### A computational survey of degree of spin polarisation near the Fermi level, net spin moment per atom and formation energy in crystals of space group I4/mmm

For 6 crystals of space group I4/mmm, the table lists the degree of spin polarisation near the Fermi level, net spin moment per atom and formation energy as computed with PBEsol. I ran all calculations in Quantum ESPRESSO.

| crystal | degree of spin polarisation (%) | net moment per atom (μB) | formation energy (eV/atom) |
|---|---|---|---|
| Co8Pt | 69 | 1.5 | -0.004 |
| Mn3N2 | 35 | 1.3 | -0.326 |
| Al3Fe4 | 22 | 1.1 | -0.215 |
| Co2NiCu | 73 | 1.0 | 0.112 |
| Mg4MnO5 | 15 | 0.5 | -2.462 |
| Hf2VN3 | 27 | 0.1 | -1.666 |

At the upper end of the formation energy values lies Co2NiCu with 0.112 eV/atom. At the lower end lies Mg4MnO5 with -2.462 eV/atom. In general, the degree of spin polarisation near the Fermi level is higher where the formation energy is higher, although the trend is not strict. An exception is found for Al3Fe4 and Mn3N2: the formation energy of Al3Fe4 is higher (-0.215 eV/atom against -0.326 eV/atom), yet its degree of spin polarisation near the Fermi level is lower (22 % against 35 %).